## Results for crystals with the Heusler structure: lattice parameter a and maximum atomic spin moment

Using VASP 6.6.1 with PBEsol, I calculated the lattice parameter a and maximum atomic spin moment of 11 crystals with the Heusler structure, as listed below.

\begin{tabular}{lrr}
\hline
crystal & a (Å) & max. spin moment of an atom (μB) \\
\hline
BeFeCo2 & 5.3783 & 2.390 \\
MnAg2Si & 6.2713 & 3.787 \\
GaFeCo2 & 5.6355 & 2.721 \\
MnRh2Ge & 5.9952 & 3.632 \\
Co2ReGe & 5.7994 & 0.992 \\
InCo2Ge & 5.9706 & 0.675 \\
LaCeMg2 & 7.6974 & 0.789 \\
FeNi2Si & 5.5761 & 2.619 \\
CrCo2Ge & 5.6579 & 2.091 \\
MnGaNi2 & 5.7129 & 3.278 \\
TbGaAg2 & 6.7398 & 5.758 \\
\hline
\end{tabular}

The lattice parameter a ranged from 5.3783 Å for BeFeCo2 up to 7.6974 Å for LaCeMg2. There was no clear trend between the maximum atomic spin moment and the lattice parameter a in this set. I split the table into the 3 crystals that contain iron and the remainder. The mean lattice parameter a was 5.5300 Å for the first group and 6.2306 Å for the second.